The table lists the elastic constant C44 and band gap of 10 crystals of space group R3m, calculated with PBEsol in the unnamed plane-wave code.

```
crystal      C44 (GPa)  band gap (eV)
Y2ScAlN4         122.2           0.16
MgAlInO4          69.5           2.58
Ga2CO             60.7           0.00
Si9Ge5            52.3           0.26
Si3Ge11           47.2           0.33
AlGa4As5          37.5           0.59
Ca4In4Sb3As       28.9           0.33
In5SbAsP3         23.5           0.00
InAlSb2           21.7           0.40
Al2TeC            19.3           0.00
```

The values of band gap scatter without a clear dependence on elastic constant C44. Y2ScAlN4 has the highest elastic constant C44 (122.2 GPa) and Al2TeC the lowest elastic constant C44 (19.3 GPa).